## Computed density and lattice parameter a for crystals of space group P4/nmm that contain antimony

Using PBE as implemented in SIESTA, we computed the density and lattice parameter a of 7 crystals of space group P4/nmm that contain antimony. The table below summarizes these values. These results do not indicate whether each crystal can be made in practice, and some of the structures exist only on paper.

| crystal | density (g/cm³) | a (Å) |
|---|---|---|
| KMnSb | 4.114 | 4.61 |
| LaZnSbS | 5.858 | 4.68 |
| MgAgSb | 6.069 | 4.46 |
| LaZnSbSe | 6.332 | 4.97 |
| LaZnSbO | 6.498 | 4.26 |
| Fe2Sb | 8.026 | 3.87 |
| Hf2Sb | 11.862 | 4.11 |

Crystals with a larger lattice parameter a tend to have a lower density. The trend does not hold for LaZnSbSe and KMnSb. Although the lattice parameter a of LaZnSbSe, 4.97 Å, is larger than that of KMnSb, 4.61 Å, its density is higher, at 6.332 g/cm³ against 4.114 g/cm³. The mean lattice parameter a is 4.64 Å among the 3 crystals that contain lanthanum and 4.26 Å among the rest.